## Notes on work function and density of states near the Fermi level in films with (110) faces

The table lists work function and density of states near the Fermi level for 9 films with (110) faces, all calculated with PBE in CP2K. Geometries: taken from a prior relaxation with PBEsol.

```
crystal             crystal structure                    film  work function (eV)  DOS within 0.2 eV of the Fermi level (states/eV per atom)
AuPt(110)                      P4/mmm                   7.9 Å               5.595                                                      0.852
Al2CoRu(110)                  Heusler                   8.2 Å               4.896                                                      0.844
AlNi2Cu(110)                     Pmm2                   6.2 Å               4.858                                                      0.766
Al3CoPtIr(110)                   P4mm                   6.1 Å               5.008                                                      0.735
CoNiB2(110)                      Amm2                   5.2 Å               5.306                                                      0.455
Sr3CaCd2P3Br3(110)                  –  9 Å, Cd at the surface               3.894                                                      0.326
Ti2CN(110)                     P4/mmm                   6.4 Å               3.460                                                      0.308
Hf2CN(110)                     P4/mmm                   4.5 Å               2.535                                                      0.256
Hf5C2N3(110)                   I4/mmm                   9.1 Å               2.716                                                      0.194
```

Where the density of states near the Fermi level is higher, the work function tends to be larger as well. Against the trend, Al2CoRu(110) has a work function of 4.896 eV, smaller than the 5.306 eV of CoNiB2(110), even though its density of states near the Fermi level of 0.844 states/eV per atom is higher than the 0.455 states/eV per atom of CoNiB2(110).